### Results for films that contain cobalt: mean nearest-neighbour distance and surface energy

The table lists the mean nearest-neighbour distance and surface energy of 11 films that contain cobalt, calculated with EAM in LAMMPS.

| crystal | crystal structure | film | mean nearest-neighbour distance (Å) | surface energy (J/m²) |
|---|---|---|---|---|
| Al7Co(010) | C2/m | 4.3 Å | 2.61 | 1.481 |
| TaAlCo2(110) | Heusler | 8.3 Å | 2.58 | 1.637 |
| FeCo2Pt3(110) | P4/mmm | 7.5 Å | 2.57 | 2.598 |
| Ta2Co(101) | I4/mcm | 9.5 Å | 2.56 | 2.282 |
| CoAg(11-20) | WC type | 8.0 Å | 2.54 | 1.250 |
| FeCo2Pt(010) | C2/m | 3.9 Å | 2.48 | 2.633 |
| FeCoNiPt(110) | P4mm | 5.5 Å | 2.47 | 2.297 |
| TiFe3Co2(100) | Cmmm | 4.0 Å | 2.47 | 1.784 |
| CoCu4(100) | C2/m | 3.7 Å | 2.47 | 1.810 |
| Fe2CoPd(001) | Cmcm | 8.1 Å | 2.47 | 1.650 |
| Fe2CoNi(110) | P4/mmm | 6.2 Å | 2.43 | 1.668 |

No clear relation between mean nearest-neighbour distance and surface energy showed up in this table.